Here we turn to 8 point defects in crystals that contain nickel. Their maximum gap near the Fermi level and change in volume per atom, as listed in the table, come from calculations with r2SCAN performed in VASP.

```
crystal	crystal structure	defect	max. gap near the Fermi level (eV)	change in volume (%)
NiO	R-3m	Ca-doped, cell of 28 atoms	2.2	3.12
NiMoO4	P2/c	Cu-doped, cell of 24 atoms	0.6	0.54
KNiF3	cubic perovskite	Sr-doped, cell of 30 atoms	2.7	2.14
Y2ZnNiO6	R-3	Cd-doped, cell of 40 atoms	1.3	3.90
HfNiSn	half-Heusler	Al-doped, cell of 24 atoms	0.5	-0.78
BaNiO2	Cmcm	25% Al	0.7	0.56
ScNiSb	half-Heusler	25% Hf	0.5	-0.29
Sc2Ni2BiSb	R3m	25% Se	0.3	-1.16
```

At the upper end of the maximum gap near the Fermi level values stands Sr-doped KNiF3 with 2.7 eV. The lower end is held by Sc2Ni2BiSb with 25% Se, with 0.3 eV. Crystals with a larger change in volume per atom tend to have a larger maximum gap near the Fermi level as well. The tendency is not without exceptions. Thus Cd-doped Y2ZnNiO6 has a larger change in volume per atom than Sr-doped KNiF3 (3.90 % against 2.14 %), yet its maximum gap near the Fermi level is smaller: 1.3 eV compared with 2.7 eV.